9 crystals of space group I-4 are listed below with their effective hole mass, minimum direct gap and lattice parameter c. All values were calculated with WC in SIESTA 5.4.2.

| crystal | hole mass (mₑ) | minimum direct gap (eV) | c (Å) |
|---|---|---|---|
| Ga2HgTe4 | 0.149 | 0.7 | 11.904 |
| Ga2HgSe4 | 0.215 | 0.9 | 10.903 |
| AlGaAu2S4 | 0.273 | 0.5 | 10.673 |
| Zr2TiGeO8 | 1.964 | 3.4 | 10.474 |
| AlGaAg2S4 | 0.538 | 1.5 | 10.471 |
| Zr2TiSiO8 | 2.241 | 3.4 | 10.429 |
| Zr2HfTiO8 | 1.549 | 3.4 | 10.387 |
| Ga2HgS4 | 0.377 | 1.7 | 10.323 |
| Ga2CdS4 | 0.444 | 2.2 | 10.282 |

Of all entries, Zr2TiSiO8 shows the largest effective hole mass (2.241 mₑ) and Ga2HgTe4 the smallest effective hole mass (0.149 mₑ). In most cases, the minimum direct gap is larger where the effective hole mass is larger. One case against the trend: for AlGaAu2S4 the effective hole mass is 0.273 mₑ and the minimum direct gap is 0.5 eV, for Ga2HgTe4 the effective hole mass is 0.149 mₑ and the minimum direct gap is 0.7 eV. The larger effective hole mass here comes with the smaller minimum direct gap. Along Ga2HgS4 0.377 mₑ, Ga2HgSe4 0.215 mₑ, Ga2HgTe4 0.149 mₑ, one element moves down its group and the effective hole mass drops each time. Whether each crystal can actually be made is not settled by these calculations. Some are known only on paper.